Calculated ionisation energy and band gap for films with (001) faces that contain oxygen

The table below lists the ionisation energy and band gap of 19 films with (001) faces that contain oxygen, calculated with PBE in Quantum ESPRESSO.

| crystal | crystal structure | film | ionisation energy (eV) | band gap (eV) |
|---|---|---|---|---|
| Mg2ZnO3(001) | Immm | 4.5 Å | 3.93 | 0.411 |
| BaMgAg2O4(001) | – | 9 Å, Mg at the surface | 5.09 | 0.576 |
| Ga2O3(001) | C2/m | 22.9 Å | 6.77 | 0.952 |
| GeSnO4(001) | P2_1/c | 7.7 Å | 7.21 | 1.155 |
| Ba2Sr3O5(001) | – | 13 Å, Ba at the surface | 2.31 | 1.248 |
| Ba2TiO4(001) | I4/mmm | 20.2 Å | 3.22 | 1.830 |
| SiO2(001) | rutile | 4.0 Å | 7.01 | 1.983 |
| AgReO4(001) | I4_1/a | 11.6 Å | 7.45 | 2.452 |
| TiO2(001) | Pbcn | 4.9 Å | 6.99 | 2.523 |
| BiAsO4(001) | I4_1/a | 5.9 Å | 7.26 | 2.555 |
| KIO4(001) | I4_1/a | 6.5 Å | 7.75 | 2.656 |
| ScGaO3(001) | C2/m | 5.9 Å | 6.59 | 2.661 |
| Ba2HfO4(001) | I4/mmm | 13.5 Å | 3.62 | 2.662 |
| HfTiO4(001) | P2_1/c | 10.4 Å | 6.55 | 2.662 |
| MoPbO4(001) | I4_1/a | 15.4 Å | 7.21 | 2.777 |
| ScAlO3(001) | C2/m | 11.5 Å | 6.45 | 3.374 |
| ZrGeO4(001) | I4_1/a | 5.3 Å | 7.36 | 3.486 |
| SrCO3(001) | Pnma | 17.0 Å | 4.49 | 3.534 |
| SrZrO3(001) | Pnma | 11.7 Å | 5.73 | 3.773 |

The largest band gap in the table belonged to SrZrO3(001), at 3.773 eV, and the smallest to Mg2ZnO3(001), at 0.411 eV. The band gap did not follow the ionisation energy in any evident way.